# Crystals of space group Imm2: density and product of resistivity and mean free path

The table below lists 7 crystals of space group Imm2 with their density and product of resistivity and mean free path. All values were calculated with PBE in VASP 6.6.1.

\begin{tabular}{lrr}
\hline
crystal & density (g/cm³) & resistivity × mean free path (×10⁻¹⁶ Ω m²) \\
\hline
Ru3Os & 14.749 & 5.238 \\
ZrHf2CN2 & 11.137 & 9.532 \\
TiAl3 & 3.300 & 13.513 \\
Zr3Ti & 6.087 & 13.370 \\
RuOs3 & 19.715 & 5.737 \\
MgAg3 & 7.971 & 10.131 \\
TaVWC3 & 12.120 & 7.239 \\
\hline
\end{tabular}

Crystals with a larger product of resistivity and mean free path tend to have a lower density, though not in every case. Not every pair follows this. For RuOs3 the product of resistivity and mean free path is 5.737 ×10⁻¹⁶ Ω m² and the density is 19.715 g/cm³. For Ru3Os they are 5.238 ×10⁻¹⁶ Ω m² and 14.749 g/cm³. So the larger product of resistivity and mean free path here comes with the higher density. Among these crystals, RuOs3 has the highest density (19.715 g/cm³) and TiAl3 the lowest (3.300 g/cm³).